For this report I calculated the volume per atom and density of 10 crystals of space group Immm with SevenNet-0, using SevenNet, and the results are collected in the table. The mean atomic mass in the table is not a result of my calculations. It follows directly from the formula of each crystal.

| crystal | volume per atom (Å³) | mean atomic mass (u) | density (g/cm³) |
|---|---|---|---|
| Zr2HfN3 | 12.102 | 67.2 | 9.215 |
| Zr4MoN5 | 11.887 | 53.1 | 7.416 |
| Ge3PbO8 | 10.956 | 46.1 | 6.986 |
| HfTi4N5 | 10.085 | 44.0 | 7.245 |
| NbVSn2O8 | 12.118 | 42.4 | 5.815 |
| HfSi2SnO8 | 10.236 | 40.1 | 6.508 |
| ZrGe3O8 | 10.678 | 36.4 | 5.664 |
| ZrSi2SnO8 | 10.355 | 32.8 | 5.266 |
| TiSi2SnO8 | 9.727 | 29.2 | 4.989 |
| MoB4 | 8.727 | 27.8 | 5.297 |

I found the largest volume per atom for NbVSn2O8, at 12.118 Å³, while the smallest belongs to MoB4, at 8.727 Å³. When I compared the mean atomic mass with the volume per atom, a higher mean atomic mass was most of the time linked to a larger volume per atom. For HfTi4N5 and ZrGe3O8, the relation is reversed. The mean atomic mass of HfTi4N5 is higher (44.0 u against 36.4 u), but its volume per atom is smaller (10.085 Å³ against 10.678 Å³). Zr4MoN5 and NbVSn2O8 also do not follow the pattern. With 53.1 u, Zr4MoN5 has the higher mean atomic mass of the two (NbVSn2O8 has 42.4 u), but its volume per atom is smaller: 11.887 Å³ for Zr4MoN5 and 12.118 Å³ for NbVSn2O8. For the 3 crystals that contain nitrogen, I got a mean volume per atom of 11.358 Å³, compared with 10.400 Å³ for all other crystals in the table.